## Crystals of three elements compared by degree of spin polarisation near the Fermi level and Fermi velocity

The degree of spin polarisation near the Fermi level and Fermi velocity of 13 crystals of three elements were calculated with LDA, using GPAW 26.7.0, and are collected in the table. The mean atomic mass is not a calculated result. It follows from the formula.

| crystal | structure | degree of spin polarisation (%) | mean Fermi velocity (×10⁵ m/s) | mean atomic mass (u) |
|---|---|---|---|---|
| VBeFe2 | Heusler | 40.4 | 2.38 | 42.91 |
| CoNiSi | half-Heusler | 50.6 | 2.10 | 48.57 |
| MnFe2Si | Heusler | 95.4 | 1.32 | 48.68 |
| MnAlCu2 | Heusler | 9.0 | 6.58 | 52.25 |
| GaFeCo2 | Heusler | 13.2 | 4.63 | 60.86 |
| MnAlPd2 | Heusler | 22.8 | 5.89 | 73.69 |
| VRuGe2 | Heusler | 8.9 | 4.09 | 74.32 |
| MnSiSb2 | P3m1 | 44.9 | 3.58 | 81.64 |
| GaCo2Re | Heusler | 22.6 | 1.66 | 93.45 |
| TaRuGe2 | Heusler | 2.0 | 2.35 | 106.82 |
| MnAlAu2 | Heusler | 18.7 | 7.86 | 118.97 |
| MnPtSb | half-Heusler | 99.1 | 8.07 | 123.93 |
| MnAu2Sn | Heusler | 30.5 | 6.96 | 141.90 |

No consistent trend connects the degree of spin polarisation near the Fermi level with the mean atomic mass in the table. At 99.1 %, the degree of spin polarisation near the Fermi level of MnPtSb is the highest in the table. That of TaRuGe2, 2.0 %, is the lowest.